Calculated band gaps are given for 8 crystals that contain thallium. The calculations used PBE0@PBE and were run in GPAW. Geometry relaxation had been carried out with PBE and was not repeated here. Unlike the other columns, the mean atomic mass is obtained from the formula and not computed.

| crystal | structure | band gap (eV) | mean atomic mass (u) |
|---|---|---|---|
| TlBiTe2 | R-3m | 1.201 | 167 |
| LiInTl2F6 | Fm-3m | 6.021 | 64 |
| MgTlH3 | cubic perovskite | 2.039 | 46 |
| TlSbO3 | R-3 | 4.118 | 75 |
| TlI | rock salt | 3.476 | 166 |
| CsTlBr2 | P-3m1 | 4.767 | 124 |
| TlReS4 | I4_1/amd | 2.203 | 86 |
| Cs3TlPb4Br12 | Pm | 4.368 | 120 |

At the upper end of the band gap range is LiInTl2F6 with 6.021 eV. At the lower end is TlBiTe2 with 1.201 eV. No clear dependence of the band gap on the mean atomic mass can be read from the table. TlBiTe2 and TlI have nearly the same mean atomic mass (167 u and 166 u) but clearly different band gaps (1.201 eV and 3.476 eV).